# The band gap and effective electron mass of crystals that contain zinc, as calculated

Below, the band gap and effective electron mass are listed for 17 crystals that contain zinc. These values were obtained from calculations with GLLB-SC in GPAW. The calculations were done on structures that had previously been relaxed with r2SCAN. Unlike the other columns, the mean atomic mass follows from the formula and not from the calculations.

| crystal | band gap (eV) | mean atomic mass (u) | electron mass (mₑ) |
|---|---|---|---|
| Zn3HgTe2Se2 (Cm) | 0.755 | 101.2 | 0.072 |
| Zn4Cd4Te5Se3 (Pm) | 1.196 | 99.1 | 0.092 |
| ZnPbS2 (R3m) | 1.963 | 84.2 | 0.348 |
| ZnCd2SeS2 (Imm2) | 2.202 | 72.2 | 0.147 |
| Zn2SiSnN4 (Pc) | 2.833 | 41.7 | 0.225 |
| Zn6WMoN8 (Pm) | 3.484 | 49.0 | 1.545 |
| Zn3CdTeSe2S (Pmm2) | 1.631 | 78.3 | 0.120 |
| ZnCd3Te2Se2 (Cm) | 1.110 | 102.0 | 0.086 |
| Zn5CdS6 (P3m1) | 2.965 | 52.6 | 0.204 |
| Zn5HgTe6 (P3m1) | 0.947 | 107.8 | 0.073 |
| ZnGeN2 (Pna2_1) | 3.057 | 41.5 | 0.195 |
| MgZnCdHgTe4 (Aem2) | 1.387 | 114.1 | 0.097 |
| MgSc4ZnO8 (F-43m) | 6.549 | 28.4 | 0.572 |
| MgZnCd4Te6 (Cm) | 1.711 | 108.7 | 0.108 |
| ZnCdTe2 (Cm) | 1.512 | 108.2 | 0.092 |
| Zn3HgSe4 (P3m1) | 0.851 | 89.1 | 0.079 |
| ZnCd2WN4 (Pc) | 2.595 | 66.3 | 0.688 |

Of all crystals listed, MgSc4ZnO8 has the largest band gap, at 6.549 eV, and Zn3HgTe2Se2 the smallest, at 0.755 eV. Where the effective electron mass is larger, the band gap is mostly larger too. This does not hold for ZnPbS2 and ZnGeN2. The effective electron mass of ZnPbS2 is larger (0.348 mₑ against 0.195 mₑ), but its band gap is smaller, at 1.963 eV against 3.057 eV. The mean band gap is 1.281 eV among the 8 crystals that contain tellurium and 2.944 eV among the others.